# Computed volume per atom, shear modulus and bulk modulus for crystals of space group Cm that contain oxygen

Calculated values of volume per atom, shear modulus and bulk modulus for 8 crystals of space group Cm that contain oxygen are collected in the table. The calculations used MACE-MPA-0 in MACE. The mean atomic mass needs no calculation of the crystal, since the formula fixes it.

```
crystal     volume per atom (Å³)  mean atomic mass (u)  shear modulus (GPa)  bulk modulus (GPa)
VMn2BiO7                    12.9                  43.8                   30               92.77
Mg2ZnCd2O5                  14.0                  41.9                   32               99.59
Zn2CuO3                     12.2                  40.4                   28              123.19
HfTiV2O8                    12.9                  38.0                   49              136.24
GdAl2GaO6                   11.8                  37.7                   53              142.91
Cu4SeSO10                   13.0                  32.8                   18               62.22
Mg6ZnCdO8                   12.7                  28.2                   41              111.12
Mg2TiSiO6                   10.1                  22.1                   56              151.99
```

As a rule, a higher bulk modulus goes with a smaller volume per atom in this table. Against the trend, the volume per atom of HfTiV2O8 (12.9 Å³) is larger than that of Mg6ZnCdO8 (12.7 Å³), even though the bulk modulus of HfTiV2O8 is higher, 136.24 GPa against 111.12 GPa. Looking at the volume per atom alone, the range runs from 10.1 Å³ for Mg2TiSiO6 to 14.0 Å³ for Mg2ZnCd2O5.